### Calculated values of mean nearest-neighbour distance and formation energy for crystals that contain silicon

This table holds calculated values, not measured ones: the mean nearest-neighbour distance and formation energy of 10 crystals that contain silicon, obtained with PBE in CP2K. Unlike the other columns, the mean atomic mass follows from the formula alone.

| crystal | mean atomic mass (u) | mean nearest-neighbour distance (Å) | formation energy (eV/atom) |
|---|---|---|---|
| SiO2 (P6_3/mmc) | 20.03 | 1.614 | -2.695 |
| NaAlSi2O6 (C2/c) | 20.21 | 1.731 | -2.706 |
| Si7SnC8 (F-43m) | 25.71 | 1.909 | -0.026 |
| CuPdSi4 (R-3m) | 47.05 | 2.457 | -0.001 |
| Si3Ge3Sn2 (Cm) | 67.45 | 2.465 | 0.097 |
| Si2Ge3Sn3 (P3m1) | 78.77 | 2.568 | 0.160 |
| Ni3Pd2PtSiGe2 (Pm) | 84.15 | 2.394 | -0.422 |
| Ca2Au3PdSi4 (C222) | 88.98 | 2.603 | -0.561 |
| YTaSiGe (Pc) | 92.64 | 2.623 | -0.450 |
| YRe2SiB (Cmcm) | 100.04 | 2.270 | -0.440 |

The largest mean nearest-neighbour distance in the table belongs to YTaSiGe, at 2.623 Å, and the smallest to SiO2, at 1.614 Å. Crystals with a larger mean nearest-neighbour distance mostly have a higher mean atomic mass as well. Si2Ge3Sn3 and YRe2SiB go against this: with 2.568 Å against 2.270 Å, Si2Ge3Sn3 has the larger mean nearest-neighbour distance, while its mean atomic mass (78.77 u) is lower than that of YRe2SiB (100.04 u). Another case I want to point out involves Si3Ge3Sn2 and Ni3Pd2PtSiGe2. I obtain a mean nearest-neighbour distance of 2.465 Å for Si3Ge3Sn2 and 2.394 Å for Ni3Pd2PtSiGe2, so Si3Ge3Sn2 has the larger mean nearest-neighbour distance. The mean atomic mass of Si3Ge3Sn2, however, is lower, with 67.45 u for Si3Ge3Sn2 against 84.15 u for Ni3Pd2PtSiGe2.